We calculate the maximum atomic spin moment and volume per atom of 15 crystals of space group R-3m with PBE+U, running VASP, and collect the results in this table. The calculations do not produce the mean atomic mass. We compute it from the formula.

| crystal | max. spin moment of an atom (μB) | volume per atom (Å³) | mean atomic mass (u) |
|---|---|---|---|
| Gd2Al3Fe14 | 7.06 | 13.9 | 61.96 |
| Gd3Ga7Cu2 | 7.00 | 18.6 | 90.58 |
| Eu4Fe3C6 | 6.87 | 14.4 | 65.19 |
| Li4FeNi3O8 | 4.05 | 8.9 | 24.23 |
| MgMn3NiO8 | 3.20 | 11.2 | 28.91 |
| Rb2MnNi3F12 | 3.08 | 15.4 | 35.00 |
| Cs2NaCr3F12 | 2.90 | 17.0 | 37.38 |
| ZnCr3Co2O8 | 2.88 | 10.8 | 33.37 |
| CrNi3Ag3O8 | 2.81 | 12.6 | 45.31 |
| CoNiO2 | 2.73 | 9.5 | 37.41 |
| Mg2Zn2CoO5 | 2.71 | 9.9 | 31.83 |
| TaV3Cu2O8 | 1.90 | 11.6 | 42.06 |
| Cs2NiAgF6 | 1.83 | 17.9 | 54.64 |
| Ni4SnO8 | 1.79 | 11.3 | 37.04 |
| NiCu7O8 | 1.74 | 10.0 | 39.47 |

The volume per atom and the mean atomic mass tend to rise together: a larger volume per atom usually comes with a higher mean atomic mass. MgMn3NiO8 breaks the pattern relative to CoNiO2. Its volume per atom is larger (11.2 Å³ against 9.5 Å³), while its mean atomic mass is lower (28.91 u against 37.41 u).

The 9 crystals that contain oxygen have a mean volume per atom of 10.6 Å³. The others average 16.2 Å³. The volume per atom ranges from 8.9 Å³ for Li4FeNi3O8 to 18.6 Å³ for Gd3Ga7Cu2.